Crystals of four elements: density, mean nearest-neighbour distance and band gap

Using VASP at the rVV10+U level, we calculated the density, mean nearest-neighbour distance and band gap of 6 crystals of four elements. The values are listed below. The mean atomic mass is not a result of the calculations. It follows directly from the chemical formula.

| crystal | density (g/cm³) | mean nearest-neighbour distance (Å) | mean atomic mass (u) | band gap (eV) |
|---|---|---|---|---|
| Cr2AgBiO8 (I-4) | 5.90 | 1.82 | 45.7 | 1.40 |
| Zn2SiSnP4 (I-4) | 3.90 | 2.35 | 50.2 | 1.20 |
| ZnAlTlO4 (R3m) | 7.11 | 1.96 | 51.5 | 0.94 |
| AgMo2BiO8 (I-4) | 6.39 | 1.92 | 53.1 | 2.16 |
| ZnInTlO4 (R3m) | 7.57 | 2.09 | 64.1 | 0.00 |
| SiSnPb2P4 (I-4) | 5.50 | 2.48 | 85.6 | 0.21 |

At the top of the range for mean nearest-neighbour distance is SiSnPb2P4, with 2.48 Å. At the bottom is Cr2AgBiO8, with 1.82 Å. On the whole, the band gap is smaller where the mean nearest-neighbour distance is larger. The trend does not hold everywhere. Compare Zn2SiSnP4 and ZnAlTlO4, with a mean nearest-neighbour distance of 2.35 Å and 1.96 Å respectively. Although Zn2SiSnP4 has the larger mean nearest-neighbour distance, its band gap of 1.20 eV is larger than the 0.94 eV found for ZnAlTlO4.